Films with (100) faces: work function, density of states near the Fermi level and surface energy

Here 9 films with (100) faces are compared by their work function, density of states near the Fermi level and surface energy, each value calculated with LDA as implemented in Quantum ESPRESSO.

| crystal | crystal structure | film | work function (eV) | DOS within 0.2 eV of the Fermi level (states/eV per atom) | surface energy (J/m²) |
|---|---|---|---|---|---|
| YB4(100) | P4/mbm | 3.5 Å | 3.81 | 0.36 | 2.4 |
| NaZn2Ga2(100) | I4/mmm | 4.0 Å | 3.93 | 0.43 | 0.7 |
| CoAuPb4(100) | I422 | 13.8 Å | 3.98 | 0.68 | 0.5 |
| Al2Cu(100) | I4/mcm | 8.9 Å | 4.36 | 0.41 | 1.6 |
| Al2W(100) | Cmmm | 5.5 Å | 4.60 | 0.80 | 2.1 |
| NiGe(100) | Pnma | 10.5 Å | 4.88 | 0.43 | 2.2 |
| WP(100) | Pnma | 14.2 Å | 5.18 | 0.49 | 2.7 |
| Pd4S(100) | P-42_1c | 10.1 Å | 5.19 | 0.84 | 1.9 |
| Ni3Mo(100) | Pmmn | 6.2 Å | 5.31 | 0.97 | 2.8 |

If the rows are compared pairwise, the one with the higher density of states near the Fermi level usually also has the larger work function. CoAuPb4(100) runs against this trend. Its density of states near the Fermi level is higher than that of NiGe(100) (0.68 states/eV per atom against 0.43 states/eV per atom), yet its work function is smaller (3.98 eV against 4.88 eV). At the top of the range stands Ni3Mo(100), with a density of states near the Fermi level of 0.97 states/eV per atom. At the bottom stands YB4(100), with 0.36 states/eV per atom.